### Calculated effective electron mass and effective hole mass of crystals that contain oxygen

The values in this table come from PW91 calculations in GPAW and cover the effective electron mass and effective hole mass of 8 crystals that contain oxygen. All calculations use structures relaxed beforehand with PBEsol. Unlike the other columns, the mean atomic mass requires no calculation beyond the formula.

```
crystal,structure,electron mass (mₑ),mean atomic mass (u),hole mass (mₑ)
LaTaO4,P-4m2,0.842,63.98,4.7
NaLiTaNbO6,R3,1.182,39.98,2.8
CaCO3,R-3c,1.897,20.02,2.6
ScGaSi2O7,C2,0.676,25.71,2.2
PbTe2O6,P2_1/c,2.750,62.04,2.0
SiTe2O6,P2_1/c,0.909,42.14,1.9
Si3GeO8,P3,1.313,23.74,1.8
MgSn3O4,Pm,0.930,55.55,0.9
```

The effective hole mass does not follow the effective electron mass in any clear way here. MgSn3O4 marks the lower end of the effective hole mass values with 0.9 mₑ, and LaTaO4 the upper end with 4.7 mₑ.